For 8 crystals of space group Pma2 we have calculated the density and formation energy with rVV10, and the runs were done in the unnamed plane-wave code. The results are tabulated below. No calculation was needed for the mean atomic mass, which is fixed by the formula.

```
crystal  density (g/cm³)  mean atomic mass (u)  formation energy (eV/atom)
Na2TeO3             3.81                  36.9                       -1.55
LiInS               3.85                  51.3                       -0.73
NaInS               3.38                  56.6                       -0.73
InCuO               5.88                  64.8                       -0.58
In2TeO3             5.16                  67.5                       -0.94
InCuS               4.75                  70.1                       -0.19
InCuSe              5.79                  85.8                       -0.07
InAuS               6.90                 114.6                       -0.14
```

By and large, the mean atomic mass rises with the formation energy. Crystals whose formation energy is higher tend to have a mean atomic mass that is higher. It does not hold for LiInS against In2TeO3: formation energy -0.73 eV/atom against -0.94 eV/atom, but mean atomic mass 51.3 u against 67.5 u, so the mean atomic mass of LiInS is lower. Mean formation energy: -1.02 eV/atom for the 3 crystals that contain oxygen, -0.37 eV/atom for all the others.